### Calculated elastic constant C11, volume per atom and formation energy of crystals of two elements

Using CP2K 2026.2 at the LDA level, the elastic constant C11, volume per atom and formation energy were worked out for 17 crystals of two elements, as the table shows.

| crystal | structure | C11 (GPa) | volume per atom (Å³) | formation energy (eV/atom) |
|---|---|---|---|---|
| K2Te | antifluorite | 26.48 | 42.0 | -1.0554 |
| Al2Ni | antifluorite | 212.05 | 14.3 | -0.4545 |
| SnSb | rock salt | 142.48 | 27.6 | 0.0131 |
| Ge3Sn5 | P-43m | 84.98 | 28.7 | 0.0482 |
| GeSe | rock salt | 196.00 | 21.0 | -0.2182 |
| NiSi2 | fluorite | 212.97 | 12.7 | -0.3856 |
| Si3Sb4 | P6_3/m | 52.30 | 30.9 | 0.4356 |
| AlSb | Pa-3 | 100.29 | 25.9 | -0.0951 |
| Sn3P4 | P6_3/m | 61.20 | 27.9 | 0.2946 |
| MgS | rock salt | 168.43 | 17.3 | -1.5303 |
| LaTe | rock salt | 174.47 | 32.3 | -1.6272 |
| Si5Ge3 | P-43m | 151.89 | 20.3 | 0.0156 |
| Sn3N4 | P6_3/m | 178.47 | 15.9 | -0.0054 |
| Ge5Pb | I-4m2 | 118.20 | 24.2 | 0.1087 |
| MnSi2 | I4/mcm | 414.28 | 12.0 | -0.2724 |
| SiC | wurtzite | 531.05 | 10.1 | -0.2513 |
| BN | P-6m2 | 907.82 | 8.7 | -1.5736 |

At one end of the range was BN, with an elastic constant C11 of 907.82 GPa. At the other was K2Te, with 26.48 GPa. The elastic constant C11 and the volume per atom tended to move in opposite directions in this table. Not every pair followed this tendency. LaTe had the higher elastic constant C11 (174.47 GPa against 100.29 GPa for AlSb), yet its volume per atom was larger: 32.3 Å³ against 25.9 Å³.